For 10 crystals of space group P2_1/c that contain oxygen, the table reports the band gap, volume per atom and density as calculated with PBE+D3(BJ) in VASP.

| crystal | band gap (eV) | volume per atom (Å³) | density (g/cm³) |
|---|---|---|---|
| AlH3O3 | 5.61 | 7.195 | 2.6 |
| GaH3O3 | 4.06 | 7.872 | 3.6 |
| ScH3O3 | 4.91 | 9.009 | 2.5 |
| InH3O3 | 3.01 | 9.559 | 4.1 |
| VOF3 | 3.28 | 13.921 | 3.0 |
| MnC2O6 | 1.68 | 14.028 | 2.3 |
| SbOF | 2.95 | 15.649 | 5.5 |
| SbAsO3 | 3.22 | 15.757 | 5.2 |
| Sb2O3 | 2.51 | 17.081 | 5.7 |
| Sn5O6 | 1.55 | 17.463 | 6.0 |

The density and the volume per atom mostly rise together: a higher density usually comes with a larger volume per atom. Against the trend, the volume per atom of GaH3O3 is smaller than that of MnC2O6, 7.872 Å³ against 14.028 Å³, although its density is higher, 3.6 g/cm³ against 2.3 g/cm³.

To obtain the density in g/cm³, one divides the mean atomic mass in u by the volume per atom in Å³ and multiplies the result by 1.6605. The density climbs steadily along AlH3O3 2.6 g/cm³, GaH3O3 3.6 g/cm³, InH3O3 4.1 g/cm³, where a single element descends its group. The 3 crystals that contain antimony have a mean density of 5.5 g/cm³, the others a mean of 3.4 g/cm³.